Calculated minimum direct gaps for crystals of two elements

Table of minimum direct gaps for 13 crystals of two elements. The calculations were done in GPAW with rSCAN. The crystal structures were relaxed beforehand with PBE+D3(BJ). Mean atomic mass is worked out from the formula, not computed in the runs.

| crystal | structure | minimum direct gap (eV) | mean atomic mass (u) |
|---|---|---|---|
| BeCl2 | CdI2 type | 6.866 | 26.64 |
| MgI2 | CdI2 type | 4.519 | 92.70 |
| CdCl2 | R-3m | 4.216 | 61.10 |
| HfS2 | CdI2 type | 2.127 | 80.87 |
| WS2 | R3m | 2.029 | 82.65 |
| CuI | P3m1 | 2.023 | 95.22 |
| WS2 | P6_3/mmc | 1.947 | 82.65 |
| MoS2 | P6_3/mmc | 1.784 | 53.36 |
| WSe2 | P6_3/mmc | 1.671 | 113.93 |
| MoSe2 | P6_3/mmc | 1.532 | 84.63 |
| SnSe2 | CdI2 type | 1.180 | 92.22 |
| InTe | R3m | 0.568 | 121.21 |
| Bi2Se3 | R-3m | 0.359 | 130.97 |

Roughly speaking, mean atomic mass runs against minimum direct gap: a larger minimum direct gap mostly goes with a lower mean atomic mass. Not every pair follows it. For MgI2 the minimum direct gap is 4.519 eV and for MoS2 it is 1.784 eV, but the mean atomic mass of MgI2 (92.70 u) is higher than that of MoS2 (53.36 u). Likewise for CuI and MoSe2: with 2.023 eV against 1.532 eV, CuI has the larger minimum direct gap, yet CuI is the one whose mean atomic mass is higher (95.22 u vs. 84.63 u). The minimum direct gap runs from 0.359 eV for Bi2Se3 up to 6.866 eV for BeCl2.